This table lists the basal-plane phonon-limited hole mobility at 300 K and lattice parameter c of 13 crystals of space group P3m1 that contain phosphorus, calculated with r2SCAN in VASP. The mobility also draws on other calculations: HSE06 bands from VASP, and GGA electron–phonon couplings from Quantum ESPRESSO.

```
crystal	basal-plane phonon-limited hole mobility at 300 K (cm²/(V s))	c (Å)
AlIn2P3	238.4	9.9891
AlB2SbP2	1345.9	8.9671
In3AsP2	383.0	10.3466
Al2InAsP2	247.9	9.8537
AlSiP	195.1	9.5208
Al2GaAsP2	278.6	9.5874
Al2InP3	154.0	9.7428
AlGaInP3	207.3	9.7320
Ga3AsP2	614.2	9.5631
AlGaTlP3	224.6	9.8300
AlGaBP3	338.9	9.0602
AlGeP	736.1	9.6335
Al2GaP3	158.1	9.4665
```

Within the table, the basal-plane phonon-limited hole mobility at 300 K is highest for AlB2SbP2, at 1345.9 cm²/(V s), and lowest for Al2InP3, at 154.0 cm²/(V s). The values of the lattice parameter c and of the basal-plane phonon-limited hole mobility at 300 K appear unrelated across these crystals.